**Results for crystals of the WC type: mean nearest-neighbour distance, lattice parameter c, formation energy and density of states near the Fermi level**

This entry records mean nearest-neighbour distance, lattice parameter c, formation energy and density of states near the Fermi level of 10 crystals of the WC type. The values were calculated with PW91, using GPAW 26.7.0.

| crystal | mean nearest-neighbour distance (Å) | c (Å) | formation energy (eV/atom) | DOS within 0.2 eV of the Fermi level (states/eV per atom) |
|---|---|---|---|---|
| TaN | 2.24 | 2.90 | -1.17 | 0.035 |
| WN | 2.20 | 2.90 | -0.12 | 0.518 |
| NbN | 2.23 | 2.87 | -1.20 | 0.115 |
| CoCu | 2.50 | 4.26 | 0.15 | 0.966 |
| CuRh | 2.66 | 4.34 | 0.09 | 1.406 |
| InCd | 3.26 | 5.48 | 0.04 | 0.447 |
| CuPt | 2.69 | 4.36 | -0.14 | 0.433 |
| MoN | 2.18 | 2.85 | -0.35 | 0.564 |
| MgCd | 3.03 | 4.75 | -0.08 | 0.321 |
| ZnCd | 2.90 | 5.25 | 0.09 | 0.269 |

On the whole, a larger mean nearest-neighbour distance went with a larger lattice parameter c in this table. NbN and WN did not fit the tendency. NbN had the larger mean nearest-neighbour distance, 2.23 Å against 2.20 Å, and still the smaller lattice parameter c, 2.87 Å against 2.90 Å. The mean nearest-neighbour distance ranged from 2.18 Å for MoN to 3.26 Å for InCd.